# Computed gap between filled and empty levels and maximum atomic spin moment of point defects in crystals that contain zirconium

Below are 11 point defects in crystals that contain zirconium. Their gap between filled and empty levels and maximum atomic spin moment come from HSE06 calculations carried out in VASP 6.6.1. The structures used here had first been relaxed with PBEsol.

```
crystal     crystal structure                                                               defect  gap between filled and empty levels (eV)  max. spin moment of an atom (μB)
ZrHfTi2O8                  Pm                           Ti vacancy (site 1 of 2), cell of 23 atoms                                       2.0                             0.902
ZrHfGe2O8                 I-4                                            P-doped, cell of 24 atoms                                       1.0                             0.124
ZrTiPb2O6                I4mm                                           Br-doped, cell of 30 atoms                                       0.0                             0.647
ZrSiC2                    R3m  B-doped, +3.6% biaxial strain in the (0001) plane, cell of 28 atoms                                       0.0                             0.265
ZrO2                 P4_2/nmc                                           Ni-doped, cell of 24 atoms                                       0.0                             2.079
ZrHf3O8                  P2/m                           Hf vacancy (site 2 of 2), cell of 23 atoms                                       0.0                             0.678
ZrHfTiGeO8                 Pm                                                              12.5% N                                       2.2                             0.573
ZrTiO4                 Pmc2_1                                         Ti vacancy, cell of 23 atoms                                       2.0                             0.933
ZrHfO4                   C2/m                                         Hf vacancy, cell of 35 atoms                                       0.0                             0.724
Zr3Se2S4                    –                                  Se vacancy, sheet, cell of 26 atoms                                       0.4                             0.200
Zr2HfTiO8                C222                                                                25% V                                       3.1                             0.982
```

The largest maximum atomic spin moment belongs to Ni-doped ZrO2, at 2.079 μB. The smallest belongs to P-doped ZrHfGe2O8, at 0.124 μB. The gap between filled and empty levels and the maximum atomic spin moment vary here without a clear connection.